We calculated the transverse speed of sound and band gap of 13 crystals that contain scandium with r2SCAN, using VASP. The results are collected in the table. The mean atomic mass needed no calculation beyond the formula.

| crystal | structure | transverse speed of sound (km/s) | mean atomic mass (u) | band gap (eV) |
|---|---|---|---|---|
| Sc7Ti | P-6m2 | 3.100 | 45.32 | 0.00 |
| ScTaFe2 | Heusler | 3.248 | 84.40 | 0.00 |
| Sc2AlInN4 | P-4m2 | 3.488 | 35.97 | 2.18 |
| Sc3AlGe | Pm-3m | 3.746 | 46.90 | 0.00 |
| ScRh | CsCl type | 2.814 | 73.93 | 0.00 |
| Sc3InN4 | Pm-3m | 5.177 | 38.21 | 0.84 |
| ScPd3 | Cu3Au type | 2.621 | 91.05 | 0.00 |
| ScCdPS | R3m | 1.994 | 55.10 | 2.29 |
| ScN | zinc blende | 3.732 | 29.48 | 2.81 |
| MgScAg2 | Heusler | 2.229 | 71.25 | 0.00 |
| Sc4AlN5 | I4/m | 6.227 | 27.68 | 0.68 |
| YScO3 | Pmn2_1 | 3.576 | 36.37 | 2.71 |
| Sc2AlGaN4 | P2/m | 5.297 | 30.33 | 1.51 |

On the whole, the transverse speed of sound tended to be lower where the mean atomic mass was higher. An exception to this was found in ScTaFe2 compared with ScCdPS: 84.40 u against 55.10 u for the mean atomic mass, which is higher for ScTaFe2, but 3.248 km/s against 1.994 km/s for the transverse speed of sound, which is higher for ScTaFe2.